Transverse speed of sound, shear modulus, maximum zone-centre phonon frequency without LO shift and elastic constant C11 across crystals of space group I4/mmm

Computed with PBE (CP2K 2026.2): transverse speed of sound, shear modulus, maximum zone-centre phonon frequency without LO shift and elastic constant C11 for 14 crystals of space group I4/mmm.

```
crystal	transverse speed of sound (km/s)	shear modulus (GPa)	max. phonon at Γ, no LO shift (cm⁻¹)	C11 (GPa)
Sc3In2N5	4.48	118.44	610.8	362.68
Al2Fe	4.86	112.06	455.2	261.10
Al2Ru	4.46	122.12	436.4	286.04
SrLi2Si2	3.54	30.98	425.3	76.37
SrIn2Si2	1.57	12.07	370.2	62.23
Sr4Sb2O	2.48	28.18	289.0	85.18
WGe2	3.34	130.27	261.0	304.86
NbMo2	3.21	97.59	255.6	410.62
NbW2	2.74	115.37	245.0	443.84
CoNi2Ge6	2.20	34.40	225.7	152.59
SrGa2Pd2	1.47	15.09	211.3	86.13
TaRe2	2.73	143.85	198.0	483.58
CoNi2Sn6	2.04	32.31	176.1	119.38
Ge3Se2S	2.71	37.62	168.3	117.27
```

A higher transverse speed of sound usually goes with a higher maximum zone-centre phonon frequency without LO shift. An exception: TaRe2 has a higher transverse speed of sound than SrIn2Si2 (2.73 km/s, 1.57 km/s), and still its maximum zone-centre phonon frequency without LO shift is lower (198.0 cm⁻¹, 370.2 cm⁻¹).